## Calculated elastic constant C13 and mean nearest-neighbour distance of crystals that contain copper

Calculated with EAM in LAMMPS 22 Jul 2025, the elastic constant C13 and mean nearest-neighbour distance of 13 crystals that contain copper are summarized in the following table.

```
crystal            C13 (GPa)  mean nearest-neighbour distance (Å)
Al2Cu3Pt3 (R-3m)         105                                 2.53
CoNi2Cu (P4mm)           135                                 2.49
Co2NiCu4Pt (P4mm)        119                                 2.52
TiCuAg2 (P3m1)            71                                 2.77
CoNiCu2 (I-4m2)          122                                 2.52
Cu6Au (R-3m)              95                                 2.57
Al3Cu4 (R-3m)             63                                 2.62
CoNi6Cu (P4/mmm)         143                                 2.49
Ta2Cu3Ag (P3m1)           58                                 2.67
Al4Cu (R-3m)              60                                 2.75
NiCu2Ag (P4/mmm)         109                                 2.65
Al3Cu3Ag (R3m)            72                                 2.66
CuAgPt (P3m1)             88                                 2.66
```

There is a clear tendency for the mean nearest-neighbour distance to be smaller in crystals whose elastic constant C13 is higher. For CuAgPt and Al3Cu4, the trend does not hold: the elastic constant C13 is 88 GPa for CuAgPt and 63 GPa for Al3Cu4, whereas the mean nearest-neighbour distance is 2.66 Å and 2.62 Å, respectively, so the mean nearest-neighbour distance of CuAgPt is larger.